12 crystals of two elements listed. Their entropy at 298 K, formation energy, maximum zone-centre phonon frequency without LO shift and shear modulus were calculated with LDA, run in VASP 6.6.1.

```
crystal,structure,entropy at 298 K (J/(K·mol of atoms)),formation energy (eV/atom),"max. phonon at Γ, no LO shift (cm⁻¹)",shear modulus (GPa)
BaS,rock salt,39,-2.25,154.0,27.39
CaTe,rock salt,39,-1.71,170.8,27.58
IrRu,P4/mmm,32,-0.03,181.5,251.21
K2S,antifluorite,38,-1.18,181.6,10.69
Na2S,antifluorite,31,-1.16,220.7,20.15
GaAs,zinc blende,33,-0.32,269.9,45.73
Mg2Si,antifluorite,25,-0.18,288.1,47.52
VCr,CsCl type,23,-0.09,330.9,65.37
TaC,rock salt,21,-0.66,567.9,235.72
MgB2,P6/mmm,11,-0.16,707.8,130.97
Be5Pt,F-43m,14,-0.49,892.5,175.92
SiO2,rutile,8,-3.16,943.5,220.52
```

Where the entropy at 298 K is higher, the maximum zone-centre phonon frequency without LO shift is mostly lower. Compare K2S and IrRu. K2S has the higher entropy at 298 K, 38 J/(K·mol of atoms) against 32 J/(K·mol of atoms). But its maximum zone-centre phonon frequency without LO shift is higher, 181.6 cm⁻¹ against 181.5 cm⁻¹.